For 8 point defects in crystals that contain palladium, the maximum shift of a host atom and outward shift of the neighbours were calculated with MEAM using LAMMPS 22 Jul 2025. The results are collected in the following table.

| crystal | crystal structure | defect | max. shift of a host atom (Å) | mean outward shift of neighbours (Å) |
|---|---|---|---|---|
| Ni2Pd | CdI2 type | Pd-on-Ni antisite, cell of 27 atoms | 0.03 | 0.024 |
| Pd4Mo | R-3m | Pd-on-Mo antisite, cell of 35 atoms | 0.01 | −0.005 |
| Pd | P6_3/mmc | Pd vacancy (site 1 of 2), +1% biaxial strain in the (0001) plane, cell of 35 atoms | 0.02 | −0.015 |
| NiPd | R-3m | Pd vacancy, cell of 31 atoms | 0.05 | −0.024 |
| Al3Pd5 | Pbam | Pd vacancy (next to 5 Al and 7 Pd), cell of 31 atoms | 0.12 | −0.027 |
| CuPd7 | Fm-3m | Pd vacancy (next to 12 Pd), cell of 31 atoms | 0.03 | −0.031 |
| CuPd | CsCl type | Cu vacancy, cell of 31 atoms | 0.05 | −0.053 |
| Y3Pd4 | R-3 | Pd vacancy (site 2 of 3), cell of 27 atoms | 0.19 | −0.059 |

Among the entries, the Pd-on-Ni antisite in Ni2Pd has the largest outward shift of the neighbours, at 0.024 Å, and the Pd vacancy in Y3Pd4 has the smallest outward shift of the neighbours, at −0.059 Å. The maximum shift of a host atom and the outward shift of the neighbours show a broad tendency to run in opposite directions. Crystals with a larger maximum shift of a host atom mostly have a smaller outward shift of the neighbours. A counterexample is provided by the Pd vacancy in NiPd and the Pd vacancy in CuPd7. The former has the larger maximum shift of a host atom, 0.05 Å as opposed to 0.03 Å, but the larger outward shift of the neighbours, −0.024 Å as opposed to −0.031 Å.